Below are the mean nearest-neighbour distance and surface energy of 8 films with (11-20) faces. None of these numbers comes from experiment. They were all calculated in UPET 0.3.1 at the PET-OMAD-S level.

| crystal | crystal structure | film | mean nearest-neighbour distance (Å) | surface energy (J/m²) |
|---|---|---|---|---|
| LiNbO3(11-20) | R3c | 7.8 Å | 1.88 | 1.208 |
| TaN(11-20) | WC type | 8.9 Å | 2.13 | 3.038 |
| Al4Sb3As(11-20) | R3m | 6.4 Å | 2.58 | 0.627 |
| Cd4SeS3(11-20) | P3m1 | 6.4 Å | 2.49 | 0.379 |
| InSb(11-20) | wurtzite | 4.6 Å | 2.78 | 0.364 |
| TlBiTeSe(11-20) | R3m | 8.7 Å | 2.86 | 0.317 |
| BaTl2(11-20) | P6_3/mmc | 5.2 Å | 3.20 | 0.588 |
| PdTe2(11-20) | CdI2 type | 10.1 Å | 2.63 | 0.703 |

- Start with the extremes. TaN(11-20) has the highest surface energy in the table, at 3.038 J/m². TlBiTeSe(11-20) has the lowest, at 0.317 J/m².
- Now compare surface energy and mean nearest-neighbour distance. Crystals with a higher surface energy mostly have a smaller mean nearest-neighbour distance. This is a tendency, not a strict rule.
- Not every pair follows the trend. For BaTl2(11-20) the surface energy is 0.588 J/m² and the mean nearest-neighbour distance is 3.20 Å. For InSb(11-20) they are 0.364 J/m² and 2.78 Å. So BaTl2(11-20) has the higher surface energy, but its mean nearest-neighbour distance is larger.
- Look also at PdTe2(11-20) and Cd4SeS3(11-20). Here PdTe2(11-20) has the higher surface energy of the two, with 0.703 J/m² against 0.379 J/m². Still, its mean nearest-neighbour distance of 2.63 Å is larger than the 2.49 Å found for Cd4SeS3(11-20).